## Computed defect formation energy and maximum shift of a host atom of point defects in crystals that contain indium

Here are the defect formation energy and maximum shift of a host atom for 10 point defects in crystals that contain indium. All values were calculated with PET-OMat-S, using UPET.

```
crystal      crystal structure                                                      defect  defect formation energy (eV)  max. shift of a host atom (Å)
YSc2InN4                   R3m                          Sc-on-Y antisite, cell of 32 atoms                         -0.35                          0.068
In2CuAgS4                  I-4                                Ag vacancy, cell of 31 atoms                          0.57                          0.125
In3SbAs2                  P3m1                                Sb vacancy, cell of 23 atoms                          1.72                          0.405
In3SbAsP                  P3m1                                As vacancy, cell of 23 atoms                          1.90                          0.936
Ga3In2As3P2                 Cm  As-on-Ga antisite (next to 2 As and 2 P), cell of 30 atoms                          1.92                          0.136
Nb12Al3In                 Pmmm                  Nb vacancy (site 4 of 5), cell of 31 atoms                          2.01                          0.115
In2SbAs                   P3m1                           Sb interstitial, cell of 37 atoms                          2.08                          0.191
ScGaInN3                  P3m1                            N interstitial, cell of 25 atoms                          2.64                          0.587
Sc2InN3                  P-3m1                                In vacancy, cell of 47 atoms                          4.17                          0.109
Y3Sc2InN6                 P2/m                                Sc vacancy, cell of 23 atoms                          8.55                          0.242
```

In this table, the maximum shift of a host atom and the defect formation energy are not related in any clear way. The As vacancy in In3SbAsP has the largest maximum shift of a host atom in the table, 0.936 Å, and the Sc-on-Y antisite in YSc2InN4 the smallest, 0.068 Å. The defect energies assume neutral defects, with atoms exchanged with the pure elements.